**Calculated values of ionisation energy, minimum direct gap and electron affinity for films that contain tantalum**

Calculations with HSE06@PBE in GPAW were carried out for 14 films that contain tantalum. The resulting ionisation energy, minimum direct gap and electron affinity are summarized in the table. Prior to these calculations, the structures were relaxed with PBEsol.

| crystal | crystal structure | film | ionisation energy (eV) | minimum direct gap (eV) | electron affinity (eV) |
|---|---|---|---|---|---|
| LiTaO3(11-20) | R3c | 7.7 Å | 8.2 | 4.947 | 3.248 |
| Ta2SbN5(001) | – | 10 Å, Sb at the surface | 5.7 | 1.476 | 4.241 |
| Ta3N5(010) | Cmcm | 10.2 Å | 6.9 | 2.587 | 4.269 |
| TaNO(100) | C2/m | 12.4 Å | 7.7 | 3.938 | 4.037 |
| LaTaO4(100) | I-4m2 | 4.0 Å | 7.8 | 6.112 | 1.970 |
| LaTaSi2O8(100) | I-4m2 | 6.9 Å | 8.4 | 5.218 | 3.334 |
| TaBO4(110) | I4_1/amd | 8.8 Å | 9.2 | 5.328 | 3.906 |
| MgTa2O6(001) | P4_2/mnm | 13.8 Å | 8.8 | 4.692 | 4.063 |
| TaAlO4(001) | P2/c | 4.9 Å | 8.0 | 4.581 | 3.443 |
| TaNbO5(010) | P2_1/m | 7.7 Å | 7.7 | 5.041 | 3.345 |
| MgTaNbO6(100) | P-42_1m | 4.7 Å | 9.2 | 5.127 | 4.185 |
| Ta3In3Te4O8(001) | – | 8 Å, Te at the surface | 5.0 | 1.177 | 4.287 |
| Li2TaSbO6(11-20) | R-3 | 10.3 Å | 8.4 | 4.072 | 4.357 |
| TaAgS3(001) | Pnma | 6.1 Å | 6.3 | 1.591 | 4.664 |

The largest electron affinity in the table is found for TaAgS3(001) (4.664 eV), and the smallest electron affinity for LaTaO4(100) (1.970 eV). Across the table, a larger minimum direct gap mostly coincides with a smaller electron affinity. An exception to this tendency is provided by TaBO4(110) and LiTaO3(11-20): TaBO4(110) has the larger minimum direct gap of the two (5.328 eV against 4.947 eV), yet its electron affinity (3.906 eV) is larger than that of LiTaO3(11-20) (3.248 eV). A mean electron affinity of 3.652 eV is obtained for the 11 crystals that contain oxygen, and one of 4.391 eV for the rest.